Crystals of space group R3m compared by elastic constants C12

The elastic constants C12 of 10 crystals of space group R3m were calculated with VASP 6.6.1 at the r2SCAN level and are collected in the table. The mean atomic mass is not a calculated result but follows from the formula.

```
crystal	C12 (GPa)	mean atomic mass (u)
Al2PN	68.7	25
GaInSbP	37.7	84
Ga2In5Sb7	29.9	112
GaInAs2	37.7	84
MgCdSe2	39.9	74
GaBP2	51.5	36
InBP2	52.9	47
MgGeN2	94.2	31
GaAlSb2	32.8	85
AlBP2	48.5	25
```

The mean atomic mass generally runs against the elastic constant C12: where one is higher, the other is usually lower. Not every pair fits. InBP2 has an elastic constant C12 of 52.9 GPa and AlBP2 one of 48.5 GPa, yet the mean atomic mass of InBP2 (47 u) is higher than that of AlBP2 (25 u). Splitting the table, the 5 crystals that contain gallium give a mean elastic constant C12 of 37.9 GPa, the remainder 60.8 GPa.